### Comparing formation energy and volume per atom in crystals that contain selenium

The table below collects the formation energy and volume per atom for 10 crystals that contain selenium, computed with rev-vdW-DF2 in Quantum ESPRESSO. As for the mean atomic mass, that's read straight off the formula rather than computed.

```
crystal               mean atomic mass (u)  formation energy (eV/atom)  volume per atom (Å³)
Mo4Te5Se3 (Cm)                         105                       −0.37                  23.7
Zr2HfTaSe8 (P2/m)                       98                       −1.20                  24.2
GeSe (Pnma)                             76                       −0.25                  23.6
Au3AsSeS2 (Cm)                         116                        0.01                  22.7
Sn2SeS (Pmc2_1)                         87                       −0.53                  26.2
NbW2Mo3Se6S6 (P-62m)                    79                       −0.87                  19.3
W2TeSe2S (P3m1)                        114                       −0.48                  21.0
As2Se3 (C2/m)                           77                       −0.13                  24.0
Pd2TeSe3 (Pc)                           96                       −0.25                  21.4
PtSn3Se8 (P-3m1)                        99                       −0.34                  24.8
```

As for mean atomic mass and volume per atom, I can't see a clear link between them in these numbers. If we look down the volume per atom column, Sn2SeS has the largest volume per atom, 26.2 Å³, while NbW2Mo3Se6S6 has the smallest volume per atom, 19.3 Å³.